Here we look at 12 crystals that contain sulfur. For each of them the table gives the elastic constant C11 and longitudinal speed of sound, calculated with PBEsol in VASP.

```
crystal,structure,C11 (GPa),longitudinal speed of sound (km/s)
OsS2,Pa-3,499,6.619
ScS,rock salt,269,7.102
Mg3ZnS4,Pm-3m,156,6.904
Zn2BeSeS2,P3m1,129,5.483
Lu2ZnS4,spinel,112,4.530
CdPbSeS,R3m,99,3.674
TlNi2S2,I4/mmm,97,3.377
Mg3Hg2S5,I-4m2,89,4.277
Cd3HgSeS3,P3m1,82,3.737
MgCd3Se3S,R3m,79,3.895
Cd2HgTeS2,P3m1,76,3.411
Mg2TeS,P3m1,65,4.444
```

The longitudinal speed of sound ranges from 3.377 km/s for TlNi2S2 to 7.102 km/s for ScS. There is a tendency in the table for the longitudinal speed of sound to be higher where the elastic constant C11 is higher. We should not read too much into this tendency. For TlNi2S2 the elastic constant C11 is 97 GPa and for Mg2TeS it is 65 GPa, so TlNi2S2 has the higher elastic constant C11. Its longitudinal speed of sound, however, is lower, at 3.377 km/s against 4.444 km/s. On average, the longitudinal speed of sound is 3.679 km/s for the 4 crystals that contain cadmium and 5.342 km/s for the rest. Not every crystal in this list has necessarily been made, and calculations like these cannot show whether it can be. Some exist only on paper.